Below are 12 crystals of space group C2. We calculated their band gaps with HSE06@PBE, using GPAW 26.7.0. The crystal structures were relaxed beforehand with another method, PBEsol. The mean atomic mass does not come from the calculations. You can get it from the formula alone.

| crystal | band gap (eV) | mean atomic mass (u) |
|---|---|---|
| ZnCd2Te3 | 1.6 | 112.2 |
| Mg2Cd2Te3Se | 2.2 | 91.9 |
| Al3InHg2Se8 | 2.1 | 87.8 |
| SiSe2 | 2.3 | 62.0 |
| Zn5Se2S3 | 2.9 | 58.1 |
| MgCd5O6 | 1.4 | 56.9 |
| AgAsO2 | 3.6 | 53.7 |
| Si2SnS6 | 2.5 | 40.8 |
| AlB2BiO6 | 5.6 | 35.4 |
| Si3Ge2SnN8 | 3.8 | 32.9 |
| SiS2 | 3.3 | 30.7 |
| SiO2 | 7.5 | 20.0 |

Compare the mean atomic mass and band gap columns. Mostly, where the mean atomic mass is higher, the band gap is smaller. Compare Mg2Cd2Te3Se (mean atomic mass 91.9 u, band gap 2.2 eV) with MgCd5O6 (mean atomic mass 56.9 u, band gap 1.4 eV). Mg2Cd2Te3Se has the higher mean atomic mass, yet the larger band gap. Down one group, with all else fixed: SiO2 7.5 eV, SiS2 3.3 eV, SiSe2 2.3 eV. The band gap decreases at each step.